Results for crystals with the Heusler structure: Fermi velocity and volume per atom

Using SIESTA 5.4.2 at the optB88-vdW level, we obtain the Fermi velocity and volume per atom of 7 crystals with the Heusler structure, listed in the table.

```
crystal	mean Fermi velocity (×10⁵ m/s)	volume per atom (Å³)
TiAlNi2	3.10	12.7
Al2CoIr	3.33	12.9
TiAlCu2	4.93	13.6
BeGaPt2	7.56	13.9
Al2PtIr	5.28	14.5
LiAl2Pd	10.87	14.6
MgInNi2	6.02	14.7
```

The table shows a tendency for the Fermi velocity to increase with the volume per atom. A comparison of Al2PtIr and BeGaPt2 runs against this tendency. Al2PtIr has the larger volume per atom of the two (14.5 Å³ against 13.9 Å³), while its Fermi velocity (5.28 ×10⁵ m/s) is lower than that of BeGaPt2 (7.56 ×10⁵ m/s). MgInNi2 has the largest volume per atom in the table (14.7 Å³), and TiAlNi2 has the smallest volume per atom (12.7 Å³).